Using UPET and PET-OMat-S, I worked out the density, formation energy and lattice parameter a of 16 crystals of space group Fm-3m that contain iodine. The results are gathered in the table. No calculation lies behind the mean atomic mass. The formula fixes it.

| crystal | mean atomic mass (u) | density (g/cm³) | formation energy (eV/atom) | a (Å) |
|---|---|---|---|---|
| Li2AlInI6 | 91.7 | 3.53 | −0.65 | 11.992 |
| K3ScI6 | 92.4 | 3.17 | −1.44 | 12.468 |
| Li2GaInI6 | 96.0 | 3.79 | −0.60 | 11.898 |
| K2LiSbI6 | 96.8 | 3.75 | −1.04 | 11.973 |
| K3MoI6 | 97.5 | 3.49 | −0.99 | 12.289 |
| K3ErI6 | 104.6 | 3.40 | −1.50 | 12.694 |
| K3LuI6 | 105.4 | 3.47 | −1.49 | 12.633 |
| Rb2LiSbI6 | 106.1 | 4.04 | −1.08 | 12.034 |
| K2SnI6 | 106.5 | 3.89 | −0.96 | 11.784 |
| Li2LuInI6 | 106.5 | 3.61 | −0.93 | 12.514 |
| Cs2LiSbI6 | 115.6 | 4.31 | −1.13 | 12.121 |
| Rb2WI6 | 124.0 | 4.71 | −0.83 | 11.634 |
| Cs2ZrI6 | 124.3 | 4.28 | −1.41 | 12.021 |
| Rb2InAuI6 | 124.4 | 4.90 | −0.88 | 11.905 |
| Cs2SnI6 | 127.3 | 4.34 | −1.06 | 12.060 |
| LiTl2SbI6 | 129.9 | 5.17 | −0.69 | 11.862 |

- The lattice parameters a range from 11.634 Å for Rb2WI6 up to 12.694 Å for K3ErI6.
- Crystals with a higher formation energy mostly turn out to have a smaller lattice parameter a.
- The tendency does not hold for Li2LuInI6 compared with Cs2ZrI6. Although the formation energy of Li2LuInI6 is higher (−0.93 eV/atom against −1.41 eV/atom), its lattice parameter a, 12.514 Å, is larger than the 12.021 Å of Cs2ZrI6.
- A second exception involves Li2AlInI6 and K2SnI6: Li2AlInI6 has the higher formation energy (−0.65 eV/atom against −0.96 eV/atom), yet its lattice parameter a of 11.992 Å is larger than the 11.784 Å of K2SnI6.
- The 3 crystals that contain rubidium have a mean lattice parameter a of 11.858 Å, the others one of 12.178 Å.
- Consider K2LiSbI6 11.973 Å, Rb2LiSbI6 12.034 Å, Cs2LiSbI6 12.121 Å. Each step swaps one element for the next one down its group, and each step brings a rise in lattice parameter a.